**Results for films that contain copper: work function and maximum atomic spin moment**

The following 7 films that contain copper were calculated with r2SCAN in VASP. The table gives their work function and maximum atomic spin moment. The calculations use geometries relaxed earlier with PBEsol.

| crystal | crystal structure | film | work function (eV) | max. spin moment of an atom (μB) |
|---|---|---|---|---|
| Ni3Cu2(0001) | – | 10 Å, Cu at the surface | 5.0 | 0.721 |
| CoCu2(001) | I4/mmm | 11.0 Å | 4.5 | 1.882 |
| CoCu(100) | C2/m | 4.0 Å | 4.8 | 1.849 |
| Co2Ni2CuPt(001) | – | 10 Å, Cu at the surface | 4.7 | 2.017 |
| CrCuS2(11-20) | R3m | 5.2 Å | 5.2 | 3.270 |
| CoCuPt(11-20) | P3m1 | 6.6 Å | 4.7 | 2.099 |
| Co2NiCu2(001) | Immm | 12.4 Å | 4.2 | 2.046 |

The largest and smallest values of work function are found for CrCuS2(11-20) (5.2 eV) and Co2NiCu2(001) (4.2 eV) respectively. In this set, the work function does not follow the maximum atomic spin moment in any clear way.